The entries of the following table give the volume per atom and density of 16 crystals of space group P4/mmm that contain palladium, as computed with PET-OMat-S in UPET 0.3.1. The mean atomic mass given in the table is not a calculated result but follows directly from the chemical formula.

```
crystal    mean atomic mass (u)  volume per atom (Å³)  density (g/cm³)
Ta6PdPt                     173                17.393            16.55
TlPd5As                     116                16.965            11.35
AgPd2Sn                     110                17.255            10.57
Fe2Pd9Pt                    105                14.886            11.76
EuPd2As2                    103                19.753             8.65
ZnAlPd5Pt                   102                14.940            11.39
CoPd3                        95                14.505            10.82
MgPd5P                       84                15.431             9.03
Fe6PdPt                      80                12.981            10.18
Cu3Pd                        74                12.763             9.66
TiZn2Pd                      71                15.100             7.84
Fe7Co4Pd3                    68                12.508             8.97
Mg2AgPd                      66                17.404             6.27
MnCoNi5Pd                    64                11.752             9.07
MnNi6Pd                      64                11.642             9.16
Mn4Co3Pd                     63                12.514             8.34
```

Among all entries, the largest volume per atom is found for EuPd2As2 and the smallest volume per atom for MnNi6Pd, with values of 19.753 Å³ and 11.642 Å³ respectively. In these crystals, a higher mean atomic mass generally goes along with a larger volume per atom.

The trend does not hold for every pair. For Fe2Pd9Pt the mean atomic mass is 105 u, higher than the 66 u of Mg2AgPd, but the volume per atom of Fe2Pd9Pt is 14.886 Å³, which is smaller than the 17.404 Å³ found for Mg2AgPd. Although the mean atomic mass of EuPd2As2 (103 u) is close to that of ZnAlPd5Pt (102 u), the volume per atom is 19.753 Å³ for the one and 14.940 Å³ for the other. Taking the 3 crystals that contain manganese as one group, their mean volume per atom comes to 11.969 Å³, against 15.530 Å³ for all other crystals in the table.